Table of elastic constant C33, bulk modulus and elastic constant C11 for crystals that contain niobium

The elastic constant C33, bulk modulus and elastic constant C11 reported here for 14 crystals that contain niobium are calculated values. I obtained them with PET-MAD-S 1.6, as implemented in UPET, and list them in the table.

| crystal | C33 (GPa) | bulk modulus (GPa) | C11 (GPa) |
|---|---|---|---|
| Li2TaNbN2Cl2 (P-6m2) | 94.2 | 80.1 | 237.3 |
| Nb7Mo (I4/mmm) | 158.9 | 114.9 | 140.9 |
| TiNbAl5Cu (P4/mmm) | 210.6 | 115.0 | 201.7 |
| NbCu5 (P6_322) | 266.6 | 155.4 | 250.9 |
| Ta2Nb3N5 (R-3m) | 304.8 | 245.5 | 344.9 |
| ZrNbN2 (P3m1) | 327.3 | 230.1 | 356.2 |
| NbSiC (P4/nmm) | 362.1 | 197.7 | 314.5 |
| Ti2NbN3 (P-3m1) | 386.6 | 262.0 | 424.1 |
| Nb4CN2 (I-4m2) | 403.5 | 237.9 | 480.7 |
| TaNbB2 (P4/mmm) | 517.7 | 240.8 | 428.1 |
| Hf2TaNbN4 (P3m1) | 548.1 | 244.9 | 493.5 |
| HfNb5N6 (R32) | 560.2 | 233.5 | 473.9 |
| HfNb3N4 (P-6m2) | 574.5 | 247.6 | 497.9 |
| Nb2W2CN3 (P3m1) | 576.7 | 271.1 | 502.1 |

At 271.1 GPa, the bulk modulus of Nb2W2CN3 is the highest in the table. The lowest bulk modulus, 80.1 GPa, belongs to Li2TaNbN2Cl2. I observe a general tendency for the bulk modulus to be higher in crystals whose elastic constant C11 is higher, with some exceptions. The trend breaks down for HfNb5N6 relative to Ta2Nb3N5. Its elastic constant C11 is higher, at 473.9 GPa against 344.9 GPa, but its bulk modulus is lower, at 233.5 GPa against 245.5 GPa. The mean bulk modulus is 228.1 GPa among the 9 crystals that contain nitrogen and 164.8 GPa among those that do not.